What follows is a set of 14 crystals of space group I4/mmm, with the elastic constant C44, volume per atom, Poisson's ratio and elastic constant C11 of each worked out by calculation with PET-OMAD-S in UPET 0.3.1.

```
crystal	C44 (GPa)	volume per atom (Å³)	Poisson's ratio	C11 (GPa)
TiIr3	216.15	14.11	0.248	471
Lu3InN4	144.21	12.71	0.122	258
Nb3Pt4	103.22	16.26	0.379	269
V2In	88.08	15.56	0.284	204
SrCo2Si2	87.11	15.87	0.187	210
LaOs2Si2	85.37	17.57	0.266	248
TlPd3	72.38	16.08	0.367	203
ScCu2	60.06	14.52	0.311	134
Ta8W	32.86	17.42	0.422	216
BaZn2P2	28.95	20.51	0.257	128
Bi2SeO2	11.16	18.19	0.339	181
K5Ca2Bi3	10.67	40.12	0.247	29
TlNi2S2	9.96	17.29	0.395	89
Ca2ZnP2	3.94	25.04	0.329	83
```

Where the elastic constant C44 is higher, the volume per atom is usually smaller. One pair that breaks the pattern is Nb3Pt4 and ScCu2. Although Nb3Pt4 has a higher elastic constant C44 (103.22 GPa, compared with 60.06 GPa for ScCu2), its volume per atom is larger (16.26 Å³, compared with 14.52 Å³). For volume per atom, K5Ca2Bi3 sits at the upper end of the table with 40.12 Å³ and Lu3InN4 at the lower end with 12.71 Å³.